Crystals of three elements: elastic constant C44, bulk modulus, mean nearest-neighbour distance and formation energy

The elastic constant C44, bulk modulus, mean nearest-neighbour distance and formation energy tabulated here were calculated for 9 crystals of three elements. The calculations used PET-OMat-S and were run in UPET 0.3.1.

\begin{tabular}{lrrrrr}
\hline
crystal & structure & C44 (GPa) & bulk modulus (GPa) & mean nearest-neighbour distance (Å) & formation energy (eV/atom) \\
\hline
ScAgS2 & P3m1 & 14.65 & 68 & 2.52 & -1.22 \\
Zr3VC4 & Pm-3m & 149.33 & 226 & 2.30 & -0.67 \\
TiPdGe & half-Heusler & 75.59 & 135 & 2.58 & -0.62 \\
ZrGeN2 & R-3m & 62.23 & 138 & 2.31 & -0.59 \\
CaV2As2 & P-3m1 & 44.43 & 77 & 2.59 & -0.56 \\
TiTaCo6 & P4/mmm & 158.22 & 209 & 2.53 & -0.25 \\
CoNiRu & P3m1 & 99.91 & 202 & 2.52 & 0.16 \\
VCo2Pb & Heusler & 57.70 & 143 & 2.66 & 0.29 \\
In4C3N & Pm-3m & 77.47 & 136 & 2.39 & 1.18 \\
\hline
\end{tabular}

The elastic constant C44 ranges from 14.65 GPa for ScAgS2 up to 158.22 GPa for TiTaCo6. On balance, a higher elastic constant C44 goes with a higher bulk modulus in this set. An exception is TiPdGe compared with VCo2Pb: although the elastic constant C44 of TiPdGe is higher (75.59 GPa against 57.70 GPa), its bulk modulus is lower (135 GPa against 143 GPa).